Crystals of three elements: density and minimum direct gap

For each of 13 crystals of three elements, the table gives density and minimum direct gap. Values are results of PBE calculations carried out with CP2K.

```
crystal   structure  density (g/cm³)  minimum direct gap (eV)
GaIn2P3        Imm2              4.4                     0.58
Ba3CaH8       Pm-3m              3.3                     0.51
MgGeP2        I-42d              2.9                     1.47
La2SO2        P-3m1              5.6                     3.47
LaIn2N3       P-3m1              7.6                     0.68
Y3GaN4        P-43m              4.9                     0.39
HfTi3O8       I-42m              6.0                     2.52
RbBSe3       P2_1/c              3.8                     1.51
TaCu3Se4      P-43m              6.0                     2.02
MgZn2S3       I-4m2              3.3                     2.25
Ce2ZrO6      I4/mmm              6.7                     2.01
KS3Br           R3m              2.1                     1.57
Cd2SeS           Cm              5.0                     0.73
```

Within this set, the density does not follow the minimum direct gap in any evident way.